We calculated the mean nearest-neighbour distance and surface energy of 11 films with (110) faces that contain silver with PET-OMat-S, running the calculations in UPET 0.3.1. The table gathers the results.

```json
[
  {"crystal": "AgGaS2(110)", "crystal structure": "I-42d", "film": "8.0 Å", "mean nearest-neighbour distance (Å)": 2.32, "surface energy (J/m²)": 0.33},
  {"crystal": "Al3NiAg2(110)", "crystal structure": "P4/mmm", "film": "4.2 Å", "mean nearest-neighbour distance (Å)": 2.61, "surface energy (J/m²)": 1.01},
  {"crystal": "GaAgTe2(110)", "crystal structure": "I-42d", "film": "6.7 Å", "mean nearest-neighbour distance (Å)": 2.64, "surface energy (J/m²)": 0.21},
  {"crystal": "Al2CuAg(110)", "crystal structure": "P4mm", "film": "5.9 Å", "mean nearest-neighbour distance (Å)": 2.67, "surface energy (J/m²)": 0.99},
  {"crystal": "LiAg(110)", "crystal structure": "CsCl type", "film": "13.5 Å", "mean nearest-neighbour distance (Å)": 2.73, "surface energy (J/m²)": 0.59},
  {"crystal": "Li3Ag(110)", "crystal structure": "Fm-3m", "film": "9.1 Å", "mean nearest-neighbour distance (Å)": 2.75, "surface energy (J/m²)": 0.53},
  {"crystal": "ScAlAg2(110)", "crystal structure": "Heusler", "film": "6.9 Å", "mean nearest-neighbour distance (Å)": 2.81, "surface energy (J/m²)": 1.09},
  {"crystal": "Li2AgSn(110)", "crystal structure": "Heusler", "film": "9.2 Å", "mean nearest-neighbour distance (Å)": 2.84, "surface energy (J/m²)": 0.54},
  {"crystal": "Ag(110)", "crystal structure": "fcc", "film": "11.7 Å", "mean nearest-neighbour distance (Å)": 2.88, "surface energy (J/m²)": 0.84},
  {"crystal": "Ag5Au4(110)", "crystal structure": "I4/mmm", "film": "12.2 Å", "mean nearest-neighbour distance (Å)": 2.91, "surface energy (J/m²)": 0.79},
  {"crystal": "Ag8Au(110)", "crystal structure": "I4/mmm", "film": "18.2 Å", "mean nearest-neighbour distance (Å)": 2.92, "surface energy (J/m²)": 0.81}
]
```

It is worth checking whether mean nearest-neighbour distance and surface energy are related. In this table they show no clear connection.